For 9 point defects in crystals that contain magnesium, outward shift of the neighbours and maximum shift of a host atom were calculated with SevenNet-0 using SevenNet. The results are tabulated below.

```
crystal     crystal structure                                                                   defect  mean outward shift of neighbours (Å)  max. shift of a host atom (Å)
MgMnTe2                  P3m1                        Mn-on-Mg antisite (site 3 of 3), cell of 36 atoms                                 −0.05                           0.06
MgCdI4                      –                               Mg-on-Cd antisite, sheet, cell of 36 atoms                                 −0.07                           0.07
Mg5ZnO6                 P-6m2                                O vacancy (site 1 of 4), cell of 35 atoms                                  0.00                           0.08
Mg3MnO4                 Pm-3m                      O vacancy (next to 4 Mg and 2 Mn), cell of 31 atoms                                  0.01                           0.10
MgO                 rock salt                                             Mg vacancy, cell of 53 atoms                                  0.13                           0.13
MgGeN2                   P3m1  Mg vacancy, −2.25% biaxial strain in the (0001) plane, cell of 35 atoms                                 −0.05                           0.14
MgF2                 P4_2/mnm                                             Mg vacancy, cell of 23 atoms                                  0.16                           0.19
Mg3CdF8                  P2/m                               Mg vacancy (site 2 of 2), cell of 23 atoms                                  0.21                           0.26
RbMg4ScAs4               P2/m                        Sc-on-Mg antisite (7-fold site), cell of 30 atoms                                  0.02                           0.42
```

The largest maximum shift of a host atom is found for the Sc-on-Mg antisite in RbMg4ScAs4 and the smallest maximum shift of a host atom for the Mn-on-Mg antisite in MgMnTe2, at 0.42 Å and 0.06 Å. A larger outward shift of the neighbours generally goes with a larger maximum shift of a host atom in this set. The trend does not hold for the O vacancy in Mg3MnO4 and the Mg vacancy in MgGeN2. With 0.01 Å against −0.05 Å, the outward shift of the neighbours of the O vacancy in Mg3MnO4 is larger, while its maximum shift of a host atom, 0.10 Å against 0.14 Å, is smaller.